Calculations with PBEsol in VASP 6.6.1 were carried out for 10 crystals that contain selenium, and the resulting mean nearest-neighbour distance, Fermi velocity, maximum atomic spin moment and degree of spin polarisation near the Fermi level are collected below.

| crystal | structure | mean nearest-neighbour distance (Å) | mean Fermi velocity (×10⁵ m/s) | max. spin moment of an atom (μB) | degree of spin polarisation (%) |
|---|---|---|---|---|---|
| TbSe | rock salt | 2.8701 | 0.74 | 5.54 | 91.5 |
| MnCrSeS | P3m1 | 2.4778 | 2.54 | 3.71 | 46.5 |
| MnNiSe2 | P-3m1 | 2.4929 | 3.67 | 3.46 | 29.6 |
| ErTlSe2 | R-3m | 2.9340 | 0.91 | 2.66 | 75.2 |
| VSe | rock salt | 2.6018 | 2.04 | 2.43 | 83.0 |
| ZnCoSeO | P3m1 | 2.0644 | 2.13 | 2.34 | 73.8 |
| VCuTeSe | Pmm2 | 2.4294 | 2.46 | 1.98 | 100.0 |
| VAgSeO | Pmm2 | 2.1148 | 2.84 | 1.74 | 58.9 |
| CsTiSeO | Pmm2 | 2.3071 | 2.03 | 0.73 | 80.1 |
| CoNiSe2 | R-3m | 2.2480 | 1.99 | 0.46 | 57.7 |

On the whole, the maximum atomic spin moment is larger where the mean nearest-neighbour distance is larger, although the tendency is not strict. An exception is seen for CsTiSeO and ZnCoSeO: CsTiSeO has the larger mean nearest-neighbour distance of the two (2.3071 Å against 2.0644 Å), yet its maximum atomic spin moment is smaller (0.73 μB against 2.34 μB). Averaged over the 3 crystals that contain oxygen, the maximum atomic spin moment is 1.60 μB. For the remaining crystals the average is 2.89 μB. The largest maximum atomic spin moment in the table is found for TbSe (5.54 μB), the smallest for CoNiSe2 (0.46 μB).